### Elastic constant C33, elastic constant C11 and mean nearest-neighbour distance for a set of crystals of space group P4/mmm that contain fluorine

The table below lists the elastic constant C33, elastic constant C11 and mean nearest-neighbour distance of 6 crystals of space group P4/mmm that contain fluorine, all calculated with PET-MAD-S 1.6+D3(BJ) in UPET 0.3.1.

```json
[
  {"crystal": "Al2InF9", "C33 (GPa)": 293.1, "C11 (GPa)": 287.2, "mean nearest-neighbour distance (Å)": 1.857},
  {"crystal": "Rb2MgZnF6", "C33 (GPa)": 138.9, "C11 (GPa)": 138.5, "mean nearest-neighbour distance (Å)": 2.192},
  {"crystal": "Rb2CaZnF6", "C33 (GPa)": 132.2, "C11 (GPa)": 123.5, "mean nearest-neighbour distance (Å)": 2.245},
  {"crystal": "CsKF2", "C33 (GPa)": 61.5, "C11 (GPa)": 39.4, "mean nearest-neighbour distance (Å)": 2.846},
  {"crystal": "Rb2CdCl2F2", "C33 (GPa)": 25.7, "C11 (GPa)": 60.1, "mean nearest-neighbour distance (Å)": 2.562},
  {"crystal": "K4SrSe2F2", "C33 (GPa)": 15.0, "C11 (GPa)": 41.1, "mean nearest-neighbour distance (Å)": 2.743}
]
```

Of all entries, CsKF2 shows the largest mean nearest-neighbour distance and Al2InF9 the smallest. The ranking by elastic constant C11 is the ranking by mean nearest-neighbour distance turned around, for every crystal listed.